For 8 oxygen interstitials I computed the maximum gap near the Fermi level and defect formation energy with PBE in GPAW. The table gives the results.

```
crystal    crystal structure                                                                   defect  max. gap near the Fermi level (eV)  defect formation energy (eV)
MgTe                wurtzite                                         O interstitial, cell of 37 atoms                               1.762                          -1.3
Zn2SeS                  P3m1                                         O interstitial, cell of 37 atoms                               1.482                           0.1
CsKBr2                  R-3m                                         O interstitial, cell of 29 atoms                               2.743                           1.0
GeSnO4                  Cmmm                                         O interstitial, cell of 25 atoms                               0.991                           2.1
Al4SiO8                 C2/m                                         O interstitial, cell of 27 atoms                               3.998                           2.3
ZrHfGe2O8                I-4                                         O interstitial, cell of 25 atoms                               3.932                           2.3
SiGe5N8                 R-3m                                         O interstitial, cell of 29 atoms                               1.265                           2.4
GeO2                P4_2/mnm  O interstitial, −2% biaxial strain in the (001) plane, cell of 25 atoms                               1.466                           6.4
```

Knowing the maximum gap near the Fermi level of a crystal here says little about its defect formation energy. The maximum gap near the Fermi level hardly separates the O interstitial in Zn2SeS (1.482 eV) from the O interstitial in GeO2 (1.466 eV), but the defect formation energy does, at 0.1 eV and 6.4 eV. The O interstitial in Al4SiO8 has the largest maximum gap near the Fermi level in the table (3.998 eV), and the O interstitial in GeSnO4 has the smallest maximum gap near the Fermi level (0.991 eV).

I treat the defects as neutral and give their energies for exchange of atoms with the pure elements.